For 9 crystals that contain arsenic, the density and shear modulus were calculated with PET-OMat-S+D3(BJ) in UPET. The values are given below.

| crystal | density (g/cm³) | shear modulus (GPa) |
|---|---|---|
| Al3Ga3AsP5 (P3m1) | 3.48 | 45 |
| AlGa3InAsP4 (Cm) | 4.22 | 43 |
| Al5In3Sb4As2P2 (Cm) | 4.53 | 28 |
| AlGaInAs3 (Pm) | 4.90 | 32 |
| In5AsP4 (Imm2) | 4.91 | 29 |
| TaAsBr8 (P2/m) | 4.99 | 9 |
| Cd2Sn2AsP3 (C2) | 5.04 | 28 |
| Ga12BiSb2As3P6 (P1) | 5.09 | 37 |
| Cd2AsBr (R3m) | 5.10 | 8 |

The shear modulus of Al3Ga3AsP5, 45 GPa, is the highest shear modulus in the table. At the other end stands Cd2AsBr with 8 GPa. As a rule, the shear modulus falls as the density rises in this table. Against the tendency, the shear modulus of Ga12BiSb2As3P6 is higher than that of Al5In3Sb4As2P2 (37 GPa against 28 GPa), although Ga12BiSb2As3P6 has the higher density (5.09 g/cm³ against 4.53 g/cm³).